**Computed volume per atom and formation energy for a set of crystals of space group P1 that contain sulfur**

The table below gives the volume per atom and formation energy of 12 crystals of space group P1 that contain sulfur, as calculated with r2SCAN+D3(BJ) in VASP 6.6.1.

```
crystal         volume per atom (Å³)  formation energy (eV/atom)
SiSbTe2S                       29.64                      −0.242
Bi3Sb3Te3Se4S2                 29.26                      −0.272
GeSn3Se4S4                     28.85                      −0.400
BiSb5Te3Se4S2                  28.63                      −0.220
Ge3SnSe4S4                     27.12                      −0.380
Hf4Te3SeS4                     26.21                      −1.506
Si2Sb2TeS5                     24.97                      −0.435
Hf4TeSe3S4                     24.68                      −1.652
In4SeS3                        24.57                      −0.716
BiSbS4                         23.87                      −0.373
ZrHfS4                         22.43                      −1.880
TaNbS4                         19.42                      −1.268
```

Crystals with a higher formation energy tend, on the whole, to have a larger volume per atom as well. An exception is found in BiSbS4 and Hf4Te3SeS4. The formation energy of BiSbS4 is higher (−0.373 eV/atom against −1.506 eV/atom), but its volume per atom, at 23.87 Å³, is smaller than that of Hf4Te3SeS4, at 26.21 Å³. The same irregularity appears in the comparison of BiSb5Te3Se4S2 with Bi3Sb3Te3Se4S2. Here the formation energy of BiSb5Te3Se4S2 (−0.220 eV/atom) is higher than that of Bi3Sb3Te3Se4S2 (−0.272 eV/atom), and yet the volume per atom of BiSb5Te3Se4S2 is smaller, 28.63 Å³ against 29.26 Å³. Of the crystals in the table, BiSb5Te3Se4S2 has the highest formation energy, at −0.220 eV/atom, and ZrHfS4 the lowest, at −1.880 eV/atom. The 3 crystals that contain hafnium have a mean formation energy of −1.679 eV/atom, while the remaining crystals have a mean of −0.478 eV/atom.